## Computed density and band gap for crystals that contain selenium

r2SCAN calculations performed in VASP provide the density and band gap of the 7 crystals that contain selenium collected here.

```json
[
  {"crystal": "Mg3Zn4Cd2Se9", "structure": "Cm", "density (g/cm³)": 4.66, "band gap (eV)": 1.884},
  {"crystal": "Cd4SeS3", "structure": "Cm", "density (g/cm³)": 4.93, "band gap (eV)": 1.394},
  {"crystal": "Pb2TeSe", "structure": "R3m", "density (g/cm³)": 6.17, "band gap (eV)": 0.905},
  {"crystal": "ZnCd3TeSe3", "structure": "P3m1", "density (g/cm³)": 5.52, "band gap (eV)": 1.001},
  {"crystal": "Cu2GeSe3", "structure": "Imm2", "density (g/cm³)": 5.60, "band gap (eV)": 0.000},
  {"crystal": "Zr2SeN2", "structure": "P6_3/mmc", "density (g/cm³)": 6.27, "band gap (eV)": 0.674},
  {"crystal": "Mg2ZnCdSe4", "structure": "C2/m", "density (g/cm³)": 5.43, "band gap (eV)": 0.993}
]
```

Zr2SeN2 and Mg3Zn4Cd2Se9 mark the two ends of the density range, at 6.27 g/cm³ and 4.66 g/cm³ respectively. Band gap and density are negatively correlated in this set: crystals whose band gap is larger mostly have a lower density.

This does not apply to every pair. Pb2TeSe has a larger band gap than Cu2GeSe3 (0.905 eV and 0.000 eV) and nevertheless a higher density (6.17 g/cm³ and 5.60 g/cm³). Among the entries, 4 crystals contain cadmium. Their mean density is 5.13 g/cm³, against 6.01 g/cm³ for the rest of the table.